Films that contain copper and their computed surface energy, mean nearest-neighbour distance, maximum atomic spin moment and work function

The table below lists 11 films that contain copper together with their surface energy, mean nearest-neighbour distance, maximum atomic spin moment and work function, all of which were calculated with PBEsol in VASP 6.6.1.

```
crystal         crystal structure    film  surface energy (J/m²)  mean nearest-neighbour distance (Å)  max. spin moment of an atom (μB)  work function (eV)
CoNi2Cu2(110)              I4/mmm   6.9 Å                   2.31                                 2.39                              1.81               4.810
CoNiCu(100)                  Imm2   3.7 Å                   2.46                                 2.32                              1.91               4.510
CsCoCuS2(100)               I-4m2   5.7 Å                   0.41                                 2.43                              1.95               3.545
CrCuS2(11-20)                 R3m   3.5 Å                   0.56                                 2.22                              2.83               4.825
MnAlCdCu(110)                P4mm   6.0 Å                   1.48                                 2.56                              3.37               4.433
NiCu3Ru(110)                 I4mm   7.1 Å                   2.26                                 2.44                              0.99               4.848
KMnCuS2(100)                I-4m2   5.8 Å                   0.66                                 2.42                              3.73               3.756
SrMnCuAs2(100)              I-4m2   4.0 Å                   0.86                                 2.49                              3.64               4.081
MgCuO2(100)                Pmn2_1   5.0 Å                   1.09                                 1.88                              0.61               4.934
CoNi2Cu(110)                 Pmm2   8.0 Å                   2.14                                 2.40                              1.76               5.129
Co2Cu3(001)                  Immm  12.6 Å                   3.26                                 2.43                              1.75               4.487
```

Of all the crystals in the table, KMnCuS2(100) has the largest maximum atomic spin moment, at 3.73 μB, whereas MgCuO2(100) has the smallest maximum atomic spin moment, at 0.61 μB. If we order the crystals by maximum atomic spin moment, we see that those with a larger maximum atomic spin moment mostly have a smaller work function, though not in every case. Compare CrCuS2(11-20) with Co2Cu3(001): CrCuS2(11-20) has the larger maximum atomic spin moment, 2.83 μB against 1.75 μB, while its work function of 4.825 eV is larger than the 4.487 eV of Co2Cu3(001). Averaged over the 3 crystals that contain manganese, the maximum atomic spin moment comes to 3.58 μB. The remaining crystals give a mean of 1.70 μB.